### Calculated density and mean nearest-neighbour distance for crystals that contain phosphorus

The 19 crystals that contain phosphorus in the table come with their density and mean nearest-neighbour distance. These are r2SCAN+D4 results from VASP. The mean atomic mass is not a calculated result. It follows from the formula.

```
crystal         structure  density (g/cm³)  mean atomic mass (u)  mean nearest-neighbour distance (Å)
P2O3                Fd-3m             2.21                    22                                 1.65
GaB2PN2              P3m1             4.42                    25                                 1.72
Ag6AsPO6               R3             7.38                    61                                 1.95
Ga4PN3              P-43m             5.50                    44                                 2.03
AlGaPN                R3m             3.93                    35                                 2.06
GaBP2               P-4m2             3.82                    36                                 2.11
Au5PS4Cl2              Cm             7.50                   101                                 2.22
GaP                  R-3m             4.17                    50                                 2.28
GaP              wurtzite             4.18                    50                                 2.35
Al2Ga3P5              R3m             3.45                    42                                 2.35
GaAlP2               P3m1             3.26                    40                                 2.36
AlP              wurtzite             2.37                    29                                 2.36
AlP           zinc blende             2.37                    29                                 2.36
Al2GaAs2P            Imm2             3.87                    51                                 2.39
AlGaIn2As2P2         Pmm2             4.67                    67                                 2.45
Ga2SbP              P-4m2             5.06                    73                                 2.48
In2AsP               P3m1             5.20                    84                                 2.57
TmP             rock salt             7.57                   100                                 2.80
Ca2PI                R-3m             3.35                    60                                 2.98
```

In this table, density and mean atomic mass tend to rise together. GaB2PN2 breaks the pattern when set beside Ca2PI. Its density is higher (4.42 g/cm³ against 3.35 g/cm³). Its mean atomic mass, however, is lower (25 u against 60 u).

Ca2PI is less dense than GaB2PN2 despite its heavier atoms. This comes down to volume per atom. It is 29.46 Å³ for Ca2PI and 9.40 Å³ for GaB2PN2. Mass over volume per atom gives density, so nothing else is needed to explain it. Compare Ag6AsPO6 and Au5PS4Cl2. The density is almost equal (7.38 g/cm³ and 7.50 g/cm³). The mean atomic mass is clearly different (61 u and 101 u). Of all entries, TmP has the highest density, 7.57 g/cm³. P2O3 has the lowest one, 2.21 g/cm³. Averaged over the 7 crystals that contain aluminium, the density is 3.42 g/cm³. For the rest it is 5.03 g/cm³.